## Results for crystals of space group Pmm2 that contain lead: band gaps

For 7 crystals of space group Pmm2 that contain lead, the table gives the band gaps as calculated with PW91 in GPAW. The structures entering these calculations are those obtained earlier by relaxation with PBEsol. The mean atomic mass requires no calculation of the crystal. It follows from the formula alone.

| crystal | mean atomic mass (u) | band gap (eV) |
|---|---|---|
| HfSnPb2O6 | 80.76 | 2.42 |
| Mn4Pb4As3P | 108.69 | 0.00 |
| SiGeSnPb | 106.66 | 0.00 |
| ZrTiPb2O6 | 64.95 | 2.30 |
| ScTaPb2O6 | 73.63 | 2.62 |
| BaMg2PbSb | 102.98 | 0.00 |
| ZrHfPb2O6 | 78.01 | 2.22 |

The mean atomic mass and the band gap mostly move in opposite directions: crystals with a higher mean atomic mass usually show a smaller band gap. The tendency does not hold for HfSnPb2O6 and ZrTiPb2O6. Although HfSnPb2O6 has a higher mean atomic mass (80.76 u, compared with 64.95 u), its band gap is larger: 2.42 eV against 2.30 eV. Averaged over the 4 crystals that contain oxygen, the band gap is 2.39 eV. Over the remaining crystals it is 0.00 eV. Not all of the crystals considered here are known to be obtainable, since calculations of this kind cannot decide the question, and some exist only on paper.